Crystals of four elements compared by density and mean nearest-neighbour distance

For 10 crystals of four elements, the table gives density and mean nearest-neighbour distance. Everything in it was computed with PET-OMAD-S in UPET. The mean atomic mass isn't a calculated result. It follows directly from the formula.

| crystal | structure | mean atomic mass (u) | density (g/cm³) | mean nearest-neighbour distance (Å) |
|---|---|---|---|---|
| ZrZn4Sb2As2 | P4/mmm | 83 | 6.332 | 2.65 |
| Y3Al2InN6 | P3m1 | 43 | 4.808 | 2.07 |
| Y3Sc2Al3N8 | Cm | 34 | 5.043 | 2.18 |
| Cs2Ni3P2I2 | Fmm2 | 84 | 4.922 | 2.59 |
| ZrHfTi2O8 | I-4 | 41 | 6.497 | 1.89 |
| Al3Cu2AgO6 | C2/m | 34 | 5.555 | 1.89 |
| BaSrCuP2 | Cmc2_1 | 70 | 4.484 | 2.60 |
| AlNiCuMo | Pmmm | 61 | 7.939 | 2.58 |
| Ti3Nb2W3N8 | P3m1 | 62 | 10.302 | 2.14 |
| MgSn2PbTe4 | P2/m | 122 | 6.668 | 3.08 |

As a rule, a higher mean atomic mass goes along with a larger mean nearest-neighbour distance in this table, though it doesn't hold for every pair. A case that breaks the pattern is Y3Al2InN6. Its mean atomic mass is higher than that of Y3Sc2Al3N8 (43 u vs. 34 u), and still its mean nearest-neighbour distance is smaller, 2.07 Å against 2.18 Å for Y3Sc2Al3N8.